### Elastic constant C33 and maximum zone-centre phonon frequency without LO shift calculated for crystals of three elements

The following table contains elastic constant C33 and maximum zone-centre phonon frequency without LO shift for 14 crystals of three elements. The values were calculated with UPET at the PET-OMAD-S level.

```
crystal	C33 (GPa)	max. phonon at Γ, no LO shift (cm⁻¹)
MgAuPd6 (P4/mmm)	194	263.81
HgCdTe2 (P-4m2)	47	145.73
NbSi4C5 (P3m1)	428	853.88
SiPb3S8 (R-3m)	82	369.43
KGaS2 (I-42d)	25	366.34
Mg4PCl5 (P-62m)	95	380.25
LiBe2Ge2 (P4/nmm)	187	629.13
VPO4 (I4_1/a)	263	929.54
Zr3CN2 (P-3m1)	381	595.86
ScBN2 (P3m1)	367	1040.65
V6PN2 (P312)	352	654.03
CaBe2As2 (P-3m1)	142	465.00
TlBiTe2 (R-3m)	39	112.38
CaCrS4 (I4_1/amd)	89	538.30
```

The highest elastic constant C33 in the table is found for NbSi4C5 (428 GPa), the lowest for KGaS2 (25 GPa). Where the maximum zone-centre phonon frequency without LO shift is higher, the elastic constant C33 is, as a rule, higher too. This tendency is not followed by CaCrS4 and MgAuPd6. Although CaCrS4 has the higher maximum zone-centre phonon frequency without LO shift (538.30 cm⁻¹ against 263.81 cm⁻¹), its elastic constant C33 is lower (89 GPa against 194 GPa). The 3 crystals that contain nitrogen have a mean elastic constant C33 of 367 GPa, the others one of 145 GPa.